## Worked example: the formation energies of crystals of space group P3m1

Here we look at 13 crystals of space group P3m1. Their formation energies, as listed below, are results of calculations with PBEsol, performed in Quantum ESPRESSO 7.5. The column of mean atomic masses requires no calculation of this kind, since it is determined by the formula alone.

| crystal | mean atomic mass (u) | formation energy (eV/atom) |
|---|---|---|
| In3SbN2 | 82.4 | 0.0744 |
| GaB2SbP2 | 45.8 | 0.0368 |
| MnFeCoNi | 57.1 | 0.0152 |
| VSi3C4 | 22.9 | -0.0839 |
| MnCdTe2 | 105.6 | -0.1238 |
| ZnPbTe2 | 131.9 | -0.2342 |
| Cd8Te4Se3S | 104.9 | -0.4426 |
| Cd7HgSe8 | 101.2 | -0.5084 |
| Cd2SeS | 84.0 | -0.5852 |
| Ta2NbVC2N2 | 69.7 | -0.7891 |
| Sr2PH | 51.8 | -0.8043 |
| MgCu3O4 | 34.9 | -0.9726 |
| Hf2VCN2 | 74.7 | -1.4195 |

We find no clear connection between mean atomic mass and formation energy among these crystals. For In3SbN2 the mean atomic mass is 82.4 u and for Cd2SeS it is 84.0 u, almost the same value. The formation energy, on the other hand, is 0.0744 eV/atom for In3SbN2 and -0.5852 eV/atom for Cd2SeS. It should be kept in mind that such calculations cannot show whether every one of these crystals can be made, and some of them exist only on paper.